# The densities of states near the Fermi level of crystals that contain tin

The table below lists the densities of states near the Fermi level of 14 crystals that contain tin, as calculated with PBE in VASP. The crystal structures had been relaxed beforehand with another method, PBEsol. The mean atomic mass follows from the formula of each crystal and is not among the calculated results.

```
crystal      structure  mean atomic mass (u)  DOS within 0.2 eV of the Fermi level (states/eV per atom)
La6ZnSnC2       P4/mmm                104.16                                                       0.95
TaSi2SnC2         P3m1                 63.31                                                       0.53
InSn              C2/m                116.76                                                       0.47
Ni2CuAu3Sn2       Amm2                126.16                                                       0.47
GaSn2Pb2          P2/c                144.31                                                       0.46
CoCu3Sn4         P-3m1                 90.55                                                       0.41
In2CuSn           C2/m                102.97                                                       0.39
Hf4Sn2CN         P-3m1                122.17                                                       0.35
Zn3Pt3Sn2         Pmm2                127.35                                                       0.35
Cd2Sn2Te3S        Pmmm                109.64                                                       0.21
Sr2NbSnO6         I4/m                 48.29                                                       0.18
SiSn2Pb            R3m                118.18                                                       0.12
Ge2Sn3Pb          Imm2                118.10                                                       0.12
GeSnN2           I-42d                 54.84                                                       0.02
```

Of all the crystals listed, La6ZnSnC2 has the highest density of states near the Fermi level (0.95 states/eV per atom) and GeSnN2 the lowest (0.02 states/eV per atom). Ordering the crystals by density of states near the Fermi level does not bring any evident order to their mean atomic mass. Dividing the table into the 3 crystals that contain carbon and those that do not gives mean density of states near the Fermi level values of 0.61 states/eV per atom and 0.29 states/eV per atom respectively.